The table below lists the outward shift of the neighbours and maximum shift of a host atom of 10 tellurium vacancies, calculated with Stillinger-Weber in LAMMPS.

| crystal | crystal structure | defect | mean outward shift of neighbours (Å) | max. shift of a host atom (Å) |
|---|---|---|---|---|
| Zn3Te2S | P3m1 | Te vacancy (site 2 of 4), cell of 35 atoms | −0.08 | 0.1 |
| HgCdTe2 | R3m | Te vacancy (next to 3 Cd and 1 Hg), cell of 31 atoms | −0.76 | 2.9 |
| Zn2TeSe | P3m1 | Te vacancy (site 1 of 3), cell of 35 atoms | −0.10 | 0.1 |
| Zn5CdTe3S3 | P3m1 | Te vacancy (next to 4 Zn), cell of 35 atoms | −0.10 | 0.1 |
| HgTe | zinc blende | Te vacancy, cell of 31 atoms | 0.00 | 0.0 |
| Zn6Te3SeS2 | P3m1 | Te vacancy (site 3 of 3), cell of 35 atoms | −0.11 | 0.2 |
| CdTe | zinc blende | Te vacancy, cell of 31 atoms | 0.00 | 0.0 |
| ZnCdTe2 | R3m | Te vacancy (next to 3 Cd and 1 Zn), cell of 27 atoms | −0.08 | 0.1 |
| Cd2TeSe | C222 | Te vacancy, −3.6% biaxial strain in the (110) plane, cell of 31 atoms | −0.14 | 0.1 |
| Zn2HgTe2Se | P3m1 | Te vacancy (next to 3 Hg and 1 Zn), cell of 23 atoms | −0.16 | 0.2 |

Mean outward shift of the neighbours: −0.31 Å for the 3 crystals that contain mercury, −0.09 Å for all others. Compare the maximum shift of a host atom and outward shift of the neighbours columns: a larger maximum shift of a host atom tends to go with a smaller outward shift of the neighbours. The Te vacancy in Cd2TeSe and the Te vacancy in Zn6Te3SeS2 break the rule: the Te vacancy in Zn6Te3SeS2 has a larger maximum shift of a host atom (0.2 Å against 0.1 Å) and still a larger outward shift of the neighbours (−0.11 Å against −0.14 Å).